## Crystals of three elements and their maximum zone-centre phonon frequency without LO shift and c-axis lattice thermal conductivity at 300 K

This table covers 13 crystals of three elements. It shows the maximum zone-centre phonon frequency without LO shift and c-axis lattice thermal conductivity at 300 K of each. The values were computed with PET-OMat-S, using UPET.

```
crystal   structure  max. phonon at Γ, no LO shift (cm⁻¹)  c-axis lattice thermal conductivity at 300 K (W/(m K))
CsCd4P3      P4/mmm                                 247.5                                                       0
MgHgTe2       I-42d                                 243.0                                                       1
Ba2SnO4      I4/mmm                                 555.6                                                       3
AlCuSe2       I-42d                                 350.9                                                       4
Al2TeSe4       I4/m                                 400.9                                                       5
CuBSe2        I-42d                                 565.8                                                       5
ZnCd3S4        P3m1                                 308.1                                                       8
CdGeP2        I-42d                                 364.0                                                      12
Al3Sb2As      I-4m2                                 342.7                                                      22
AlBO3          R-3c                                1217.7                                                      35
ScGaN2          R3m                                 622.0                                                      36
Ga6AsN5        P31m                                 613.6                                                      42
ScAl5N6       P-4m2                                 804.7                                                      51
```

Of all crystals here, ScAl5N6 has the highest c-axis lattice thermal conductivity at 300 K. Its value is 51 W/(m K). The lowest c-axis lattice thermal conductivity at 300 K is that of CsCd4P3, at 0 W/(m K). The maximum zone-centre phonon frequency without LO shift mostly grows with the c-axis lattice thermal conductivity at 300 K. A few crystals may break this pattern. Compare ZnCd3S4 with Ba2SnO4. The c-axis lattice thermal conductivity at 300 K is higher for ZnCd3S4, at 8 W/(m K) against 3 W/(m K). The maximum zone-centre phonon frequency without LO shift of ZnCd3S4, 308.1 cm⁻¹, is nevertheless lower than that of Ba2SnO4, 555.6 cm⁻¹.